## Density and volume per atom of crystals of two elements

Density and volume per atom were calculated for 8 crystals of two elements with r2SCAN in VASP and are collected below. Note on mean atomic mass: derived from the formula only.

| crystal | structure | density (g/cm³) | mean atomic mass (u) | volume per atom (Å³) |
|---|---|---|---|---|
| TiH | rock salt | 4.4 | 24.4 | 9.1 |
| Ti4H3 | P-42m | 4.1 | 27.8 | 11.1 |
| CoH | rock salt | 8.0 | 30.0 | 6.3 |
| ZrN | rock salt | 7.2 | 52.6 | 12.1 |
| Ta3N5 | Cmcm | 9.9 | 76.6 | 12.8 |
| GeSn2 | P3m1 | 5.5 | 103.3 | 31.0 |
| In2Ru | cubic Laves | 9.4 | 110.2 | 19.6 |
| NiPt2 | Pn-3m | 11.4 | 149.6 | 21.9 |

In most rows a higher mean atomic mass goes with a higher density. GeSn2 and CoH go against the trend. Mean atomic mass: 103.3 u and 30.0 u. Density: 5.5 g/cm³ and 8.0 g/cm³, so the density of GeSn2 is lower.

Density of GeSn2 is below that of CoH while its atoms are heavier. Explanation: more volume per atom, 31.0 Å³ for GeSn2 and 6.3 Å³ for CoH. 3 crystals contain hydrogen. Their mean density is 5.5 g/cm³, against 8.7 g/cm³ for the rest. NiPt2 has the highest density in the table, 11.4 g/cm³. Ti4H3 has the lowest, 4.1 g/cm³.